This table covers 14 point defects in crystals that contain lithium. For each, it gives the maximum shift of a host atom, outward shift of the neighbours and density of states near the Fermi level, calculated with PBEsol in the unnamed plane-wave code.

```
crystal     crystal structure                                                                  defect  max. shift of a host atom (Å)  mean outward shift of neighbours (Å)  DOS within 0.4 eV of the Fermi level (states/eV per atom)
Li7Sn2                   Cmmm                              Li vacancy (site 1 of 6), cell of 35 atoms                          0.319                                 -0.19                                                        0.2
LiAlSi                 P4/nmm                                     Si-on-Al antisite, cell of 24 atoms                          0.068                                  0.00                                                        0.2
Li4InAg2Bi                R3m                       Bi-on-Li antisite (site 4 of 4), cell of 32 atoms                          0.333                                  0.08                                                        0.2
LiNiP2O7                   C2                               O vacancy (site 4 of 4), cell of 32 atoms                          0.834                                  0.80                                                        0.3
Li3FeCo2O6               C2/m               O vacancy (next to 2 Co, 1 Fe and 3 Li), cell of 35 atoms                          0.126                                  0.02                                                        0.3
Sr2LiGe3                 Pnnm                       Li-on-Ge antisite (4-fold site), cell of 48 atoms                          0.192                                  0.08                                                        0.3
LiHg3                P6_3/mmc  Li vacancy, +1.2% biaxial strain in the (0001) plane, cell of 23 atoms                          0.054                                 -0.03                                                        0.3
LiTa2AgTe6               C2/m              Te vacancy (next to 2 Li, 3 Ta and 7 Te), cell of 29 atoms                          0.739                                  0.05                                                        0.3
Li2FeCl4                 Cmmm                                     Cl-on-Li antisite, cell of 28 atoms                          3.705                                  0.05                                                        0.4
LiTi2O4                spinel                                             O vacancy, cell of 27 atoms                          0.101                                  0.04                                                        0.4
LiLaIn6                P4/mmm                                     La-on-Li antisite, cell of 32 atoms                          0.115                                  0.10                                                        0.5
LiAlNi4Se8              F-43m                                            Ni vacancy, cell of 27 atoms                          0.654                                  0.01                                                        0.6
LiZnPt6                P4/mmm              Pt vacancy (next to 2 Li, 8 Pt and 2 Zn), cell of 31 atoms                          0.090                                 -0.04                                                        0.7
LiSc2Co               Heusler                                            Sc vacancy, cell of 31 atoms                          0.989                                 -0.44                                                        0.8
```

The outward shift of the neighbours does not follow the maximum shift of a host atom in any clear way here.